The following 9 crystals that contain carbon were calculated with LDA. The program was CP2K 2026.2. The table shows their Poisson's ratio, Young's modulus and Debye temperature.

| crystal | structure | Poisson's ratio | Young's modulus (GPa) | elastic Debye temperature (K) |
|---|---|---|---|---|
| Sn2CO6 | C2 | 0.342 | 50.31 | 273.47 |
| TiC | zinc blende | 0.412 | 98.91 | 431.58 |
| Ge5Sn2C | R3m | 0.230 | 122.64 | 344.00 |
| Si6SnC | Pm | 0.229 | 168.08 | 561.47 |
| Si2Ge2SnC | Imm2 | 0.213 | 171.32 | 468.40 |
| Si5Ge2C | P-42m | 0.225 | 178.69 | 575.07 |
| Ge5SnC6 | P31m | 0.174 | 367.15 | 708.53 |
| Si3C5 | P-43m | 0.151 | 542.90 | 1320.70 |
| SiC | rock salt | 0.165 | 543.52 | 1225.52 |

The Young's modulus and the Poisson's ratio tend to move in opposite directions. Where the Young's modulus is higher, the Poisson's ratio is mostly lower. Compare TiC and Sn2CO6. The Young's modulus of TiC is higher, at 98.91 GPa against 50.31 GPa. Yet its Poisson's ratio is higher: 0.412 against 0.342. We may divide the table into two groups. The 5 crystals that contain silicon have a mean Poisson's ratio of 0.197. The others have one of 0.289. At the top of the range lies TiC, with a Poisson's ratio of 0.412. At the bottom lies Si3C5, with 0.151.